Below are the maximum atomic spin moment, degree of spin polarisation near the Fermi level and density of 7 crystals of three elements, all calculated with PBEsol in VASP 6.6.1.

```
crystal            max. spin moment of an atom (μB)  degree of spin polarisation (%)  density (g/cm³)
CoRhAs (P-62m)                                 1.11                               87            9.794
CePrH4 (R-3m)                                  2.00                               84            6.036
MnGa2Si (Heusler)                              3.22                               64            6.062
CoCuPt (P3m1)                                  1.73                               63           13.959
Sc3TiO6 (P-62m)                                0.38                               53            3.325
FeCo2Ni (P3m1)                                 2.27                               49            9.159
Co3PtRh (R3m)                                  1.76                               31           12.859
```

Of all the crystals here, CoCuPt has the highest density (13.959 g/cm³) and Sc3TiO6 the lowest (3.325 g/cm³). Between the degree of spin polarisation near the Fermi level and the density there is no clear connection in these results.